Here are 7 crystals of space group P4/mmm with their mean nearest-neighbour distance and density. None of these numbers were measured. They come from PBE calculations run in SIESTA. The mean atomic mass is simply worked out from the chemical formula, not from the calculations. With PBE, crystals usually end up slightly larger than in measurements. So the densities are slightly too low.

| crystal | mean atomic mass (u) | mean nearest-neighbour distance (Å) | density (g/cm³) |
|---|---|---|---|
| Nb2CN | 52.96 | 2.230 | 7.90 |
| ZrNbN2 | 53.04 | 2.256 | 7.65 |
| Sr2HfPbO6 | 65.69 | 2.262 | 7.24 |
| Cd2SO | 68.22 | 2.552 | 6.55 |
| Al2NiRh | 53.89 | 2.568 | 6.87 |
| Rb2PtCl4 | 72.55 | 2.632 | 3.73 |
| CdZnS2 | 60.48 | 2.672 | 5.26 |

At the top for density stands Nb2CN, with 7.90 g/cm³. At the bottom stands Rb2PtCl4, with 3.73 g/cm³. As a rule, the density goes down as the mean nearest-neighbour distance goes up. It is a tendency, not a law. Al2NiRh and Cd2SO go against the trend. The mean nearest-neighbour distance is 2.568 Å for Al2NiRh and 2.552 Å for Cd2SO. But the density is 6.87 g/cm³ for Al2NiRh and 6.55 g/cm³ for Cd2SO, so it is higher for Al2NiRh.